**Ionisation energy, mean nearest-neighbour distance, surface energy and band gap of films with (11-20) faces**

Calculated ionisation energy, mean nearest-neighbour distance, surface energy and band gap are given for 9 films with (11-20) faces. The calculations were done with PBEsol in the unnamed code.

```json
[
  {"crystal": "Na3I2Br(11-20)", "crystal structure": "P-6m2", "film": "8.6 Å", "ionisation energy (eV)": 6.20, "mean nearest-neighbour distance (Å)": 2.9662, "surface energy (J/m²)": 0.19, "band gap (eV)": 3.61},
  {"crystal": "In5As3P2(11-20)", "crystal structure": "R3m", "film": "8.5 Å", "ionisation energy (eV)": 5.04, "mean nearest-neighbour distance (Å)": 2.5635, "surface energy (J/m²)": 0.58, "band gap (eV)": 1.01},
  {"crystal": "Zn4HgTe2Se3(11-20)", "crystal structure": "R3m", "film": "6.2 Å", "ionisation energy (eV)": 5.38, "mean nearest-neighbour distance (Å)": 2.4772, "surface energy (J/m²)": 0.28, "band gap (eV)": 1.52},
  {"crystal": "ZnCdSe2(11-20)", "crystal structure": "P3m1", "film": "8.2 Å", "ionisation energy (eV)": 5.83, "mean nearest-neighbour distance (Å)": 2.4491, "surface energy (J/m²)": 0.29, "band gap (eV)": 1.77},
  {"crystal": "Zn4Se3S(11-20)", "crystal structure": "R3m", "film": "7.9 Å", "ionisation energy (eV)": 5.78, "mean nearest-neighbour distance (Å)": 2.3465, "surface energy (J/m²)": 0.41, "band gap (eV)": 2.04},
  {"crystal": "Al4SbP3(11-20)", "crystal structure": "R3m", "film": "4.0 Å", "ionisation energy (eV)": 5.74, "mean nearest-neighbour distance (Å)": 2.3380, "surface energy (J/m²)": 0.65, "band gap (eV)": 1.92},
  {"crystal": "In5As3N2(11-20)", "crystal structure": "R3m", "film": "4.0 Å", "ionisation energy (eV)": 5.27, "mean nearest-neighbour distance (Å)": 2.2755, "surface energy (J/m²)": 0.33, "band gap (eV)": 1.40},
  {"crystal": "CaZnO2(11-20)", "crystal structure": "R-3m", "film": "6.4 Å", "ionisation energy (eV)": 4.18, "mean nearest-neighbour distance (Å)": 2.0782, "surface energy (J/m²)": 1.25, "band gap (eV)": 1.54},
  {"crystal": "GaIn3N4(11-20)", "crystal structure": "R3m", "film": "8.6 Å", "ionisation energy (eV)": 5.22, "mean nearest-neighbour distance (Å)": 2.0327, "surface energy (J/m²)": 1.39, "band gap (eV)": 0.47}
]
```

The band gap ranges from 0.47 eV for GaIn3N4(11-20) to 3.61 eV for Na3I2Br(11-20). A tendency is seen between band gap and ionisation energy. Where the band gap is larger, the ionisation energy is mostly higher too. One exception is CaZnO2(11-20) compared with In5As3N2(11-20): CaZnO2(11-20) has the larger band gap of the two (1.54 eV against 1.40 eV), yet its ionisation energy is lower (4.18 eV against 5.27 eV). For Zn4HgTe2Se3(11-20), the band gap is 1.52 eV, and for CaZnO2(11-20), 1.54 eV. These are nearly the same. The ionisation energy values, 5.38 eV and 4.18 eV, are not. The crystals that contain indium number 3. A mean band gap of 0.96 eV is found for them, against 2.07 eV for the rest.